### Calculated density and volume per atom of crystals of space group R3m that contain phosphorus

The table below lists the density and volume per atom of 13 crystals of space group R3m that contain phosphorus, all calculated with PET-MAD-S 1.6 in UPET 0.3.1.

| crystal | density (g/cm³) | volume per atom (Å³) |
|---|---|---|
| Al3Ga2As2P3 | 3.6 | 21.37 |
| AlInSbP | 4.5 | 27.45 |
| In5As2P2N | 5.4 | 24.52 |
| Al3Ga2P5 | 3.1 | 20.41 |
| CdSnAsP | 5.1 | 27.17 |
| Al3GaAsP3 | 3.1 | 21.03 |
| GaIn4P5 | 4.6 | 24.62 |
| Al4GaSb3P2 | 3.9 | 25.57 |
| CdSnBiP | 6.2 | 31.71 |
| Al3InAsP3 | 3.4 | 22.37 |
| Zn2PI | 4.7 | 25.75 |
| Al2In2As3P | 4.5 | 24.93 |
| In5BiSb3P | 5.8 | 33.63 |

A mean density of 3.7 g/cm³ for the 7 crystals that contain aluminium compares with 5.3 g/cm³ for all the others. A higher density tends to go with a larger volume per atom in this table. One pair that breaks the pattern is In5As2P2N and AlInSbP. Although In5As2P2N has a higher density (5.4 g/cm³, compared with 4.5 g/cm³ for AlInSbP), its volume per atom is smaller (24.52 Å³, compared with 27.45 Å³). Density is simply mean atomic mass over volume per atom. If the mass is given in u and the volume in Å³, multiplying their ratio by 1.6605 yields grams per cubic centimetre.